The table below lists the transverse speed of sound and longitudinal speed of sound of 18 crystals that contain sulfur, all calculated with PET-MAD-S 1.6 in UPET.

| crystal | structure | transverse speed of sound (km/s) | longitudinal speed of sound (km/s) |
|---|---|---|---|
| Cs2CdAu4S4 | Ibam | 1.1 | 2.430 |
| Ag3SCl | R3 | 1.2 | 2.953 |
| Hg2SeS | P-4m2 | 1.3 | 2.980 |
| Ge3TeSeS | Cm | 1.9 | 3.213 |
| MoTeS | F-43m | 1.4 | 3.273 |
| Zn2CdHg3S6 | P3m1 | 1.7 | 3.741 |
| ReTeS | F-43m | 2.1 | 3.862 |
| ScInAg2S4 | I-4 | 1.5 | 3.951 |
| CdSn2PbS4 | P4/mmm | 2.1 | 4.005 |
| HfSnS4 | Imma | 2.4 | 4.025 |
| As3Se2S | P-3m1 | 1.9 | 4.234 |
| Na3LiGa4S8 | P-4 | 2.1 | 4.388 |
| Ba2MgWS6 | Fm-3m | 2.6 | 4.795 |
| Mg3Se2S | Cmc2_1 | 2.5 | 5.065 |
| AlGaIn2S6 | R3 | 2.6 | 5.303 |
| TiTaS2 | Imm2 | 3.3 | 5.862 |
| GaCu2BS4 | I-4 | 3.3 | 6.009 |
| Zn2BeS3 | P3m1 | 3.4 | 6.086 |

- The longitudinal speed of sound and the transverse speed of sound broadly rise together: a higher longitudinal speed of sound usually comes with a higher transverse speed of sound.
- ScInAg2S4 and Ge3TeSeS run against this tendency. Although the longitudinal speed of sound of ScInAg2S4 is higher, 3.951 km/s as against 3.213 km/s, its transverse speed of sound (1.5 km/s) is lower than that of Ge3TeSeS (1.9 km/s).
- A further case is As3Se2S compared with ReTeS: the longitudinal speed of sound of As3Se2S is higher (4.234 km/s against 3.862 km/s), and still its transverse speed of sound of 1.9 km/s is lower than the 2.1 km/s found for ReTeS.